For 7 crystals that contain silicon we compute the density of states near the Fermi level and Fermi velocity with PBE+SOC in Elk 10.4.9. The table gives the values. We take the crystal structures as relaxed with PBEsol and do not relax them again. Unlike the other columns, the mean atomic mass results from the formula alone.

```
crystal,structure,DOS within 0.2 eV of the Fermi level (states/eV per atom),mean atomic mass (u),mean Fermi velocity (×10⁵ m/s)
TiSi2,fluorite,1.1,35,3.45
TiSi,Cmmm,0.5,38,4.41
HfSi,Cmmm,0.4,103,5.08
RuSi2,fluorite,0.7,52,5.63
MoSi,Cmmm,0.7,62,6.62
NiSi2,fluorite,0.3,38,6.65
CoSi2,fluorite,0.3,38,7.47
```

The Fermi velocity and the density of states near the Fermi level tend to run in opposite directions: where the Fermi velocity is higher, the density of states near the Fermi level is usually lower. A case that does not fit is the comparison of MoSi (Fermi velocity 6.62 ×10⁵ m/s, density of states near the Fermi level 0.7 states/eV per atom) with HfSi (Fermi velocity 5.08 ×10⁵ m/s, density of states near the Fermi level 0.4 states/eV per atom), where the higher Fermi velocity is accompanied by a higher density of states near the Fermi level. MoSi and NiSi2 have nearly the same Fermi velocity (6.62 ×10⁵ m/s and 6.65 ×10⁵ m/s), but clearly different values of the density of states near the Fermi level (0.7 states/eV per atom and 0.3 states/eV per atom).